Computed maximum shift of a host atom and outward shift of the neighbours for point defects in crystals that contain oxygen

The table below lists the maximum shift of a host atom and outward shift of the neighbours of 10 point defects in crystals that contain oxygen, calculated with SevenNet-l3i5 in SevenNet 0.13.0.

| crystal | crystal structure | defect | max. shift of a host atom (Å) | mean outward shift of neighbours (Å) |
|---|---|---|---|---|
| Ba2SnPbO6 | C2/m | O vacancy (4-fold site), cell of 29 atoms | 0.71 | −0.011 |
| Ta2O5 | Pbam | O vacancy (site 1 of 3), cell of 27 atoms | 0.29 | −0.020 |
| OsO2 | rutile | Os vacancy, cell of 23 atoms | 0.27 | 0.234 |
| InAgO2 | R-3m | In vacancy, cell of 27 atoms | 0.26 | 0.261 |
| BiAsO4 | P2_1/c | O vacancy (site 3 of 4), cell of 23 atoms | 0.23 | −0.210 |
| Cu2O | Pn-3m | Cu vacancy, cell of 23 atoms | 0.28 | −0.278 |
| CoSnBi2O6 | R3 | O vacancy (site 2 of 2), cell of 29 atoms | 0.31 | 0.001 |
| MnSnO3 | R-3 | Mn-on-Sn antisite, cell of 40 atoms | 0.15 | −0.108 |
| Ti2N2O | Cmc2_1 | O vacancy, cell of 29 atoms | 0.08 | −0.007 |
| Sr3Sc2Cu2S2O5 | I4/mmm | Cu vacancy, cell of 27 atoms | 0.36 | 0.049 |

Among these crystals, the Cu vacancy in Cu2O has the smallest outward shift of the neighbours (−0.278 Å) and the In vacancy in InAgO2 the largest (0.261 Å). There is no clear tendency between outward shift of the neighbours and maximum shift of a host atom among these crystals.